**Net spin moment per atom and density of crystals that contain aluminium: calculated values**

The values in the table are the net spin moment per atom and density of 12 crystals that contain aluminium, each calculated with PBE in VASP 6.6.1.

| crystal | structure | net moment per atom (μB) | density (g/cm³) |
|---|---|---|---|
| Ti2AlRuO6 | R3 | 0.100 | 5.23 |
| AlInCoCu | P4mm | 0.144 | 7.61 |
| VAl2BiO6 | R3 | 0.200 | 6.43 |
| TiAlCoNi | P4mm | 0.203 | 6.26 |
| Ce3Al | P6_3/mmc | 0.384 | 7.20 |
| MnAl2Cu | P4/mmm | 0.544 | 5.42 |
| AlFeNiAg | F-43m | 0.787 | 7.50 |
| AlFeNi2 | P4/mmm | 0.839 | 7.05 |
| Mn4AlGaC4 | C2/m | 0.927 | 5.76 |
| Mn4AlInC2 | P-6m2 | 0.980 | 6.71 |
| AlFe2Co4Ge | P4/nmm | 1.349 | 7.93 |
| EuAl3Ga | I4mm | 1.393 | 4.87 |

The net spin moment per atom ranged from 0.100 μB for Ti2AlRuO6 to 1.393 μB for EuAl3Ga. In this table, the net spin moment per atom and the density showed no clear relation to each other. For the 3 crystals that contain iron, the average net spin moment per atom was 0.992 μB. The remaining crystals averaged 0.542 μB.